Crystals that contain nitrogen and their calculated Poisson's ratio, mean nearest-neighbour distance and transverse speed of sound

Listed in this table are 9 crystals that contain nitrogen, together with their Poisson's ratio, mean nearest-neighbour distance and transverse speed of sound. All values were calculated with PBEsol using the unnamed code.

\begin{tabular}{lrrrr}
\hline
crystal & structure & Poisson's ratio & mean nearest-neighbour distance (Å) & transverse speed of sound (km/s) \\
\hline
Li5HfAs2N & P4/mmm & 0.21 & 2.23 & 3.24 \\
B3As2N & Cmc2\_1 & 0.15 & 1.74 & 5.74 \\
WN & wurtzite & 0.39 & 1.99 & 2.30 \\
In2AsN & P-4m2 & 0.34 & 2.36 & 2.18 \\
Sc4InN5 & Immm & 0.22 & 2.22 & 5.18 \\
Ta3Mo3C5N & P2 & 0.25 & 2.19 & 4.20 \\
SiGeN2O & P2\_1 & 0.19 & 1.70 & 4.47 \\
AlGa5N6 & P3m1 & 0.26 & 1.93 & 4.38 \\
Ta4Se3SN4 & I4mm & 0.36 & 2.32 & 2.45 \\
\hline
\end{tabular}

As a rule, the mean nearest-neighbour distance and the transverse speed of sound move in opposite directions in this table, although individual crystals may depart from this. The tendency does not hold for Li5HfAs2N and WN. With a mean nearest-neighbour distance of 2.23 Å, Li5HfAs2N lies above WN at 1.99 Å, yet the transverse speed of sound of Li5HfAs2N is higher, with 3.24 km/s against 2.30 km/s. An additional case of this kind is given by Sc4InN5 and AlGa5N6, for which the larger mean nearest-neighbour distance belongs to Sc4InN5 (2.22 Å, compared with 1.93 Å for AlGa5N6), whereas the transverse speed of sound of Sc4InN5 is higher (5.18 km/s, compared with 4.38 km/s). At the upper end of the range in mean nearest-neighbour distance stands In2AsN, with 2.36 Å. At the lower end stands SiGeN2O, with 1.70 Å.